### Volume per atom and band gap for a set of crystals of space group Cm that contain oxygen

Below are 11 crystals of space group Cm that contain oxygen with their volume per atom and band gap, as calculated using the unnamed plane-wave code with PBEsol.

| crystal | volume per atom (Å³) | band gap (eV) |
|---|---|---|
| Zr3SnO8 | 14.577 | 3.7 |
| ZnCd3Hg2O6 | 14.165 | 0.0 |
| MgCoSn2O4 | 14.028 | 0.0 |
| Zn4Cd3SnO8 | 13.716 | 0.7 |
| ZrNb2Pb3O9 | 13.595 | 0.0 |
| LaScNb2O8 | 13.262 | 2.9 |
| Zn4Cd3CuO8 | 13.111 | 0.0 |
| TiNb2MoO8 | 12.585 | 0.0 |
| Ti3VO8 | 11.631 | 0.0 |
| WGeO5 | 11.606 | 2.1 |
| ZnSiO3 | 9.930 | 1.1 |

In this set, knowing the volume per atom of a crystal says little about its band gap.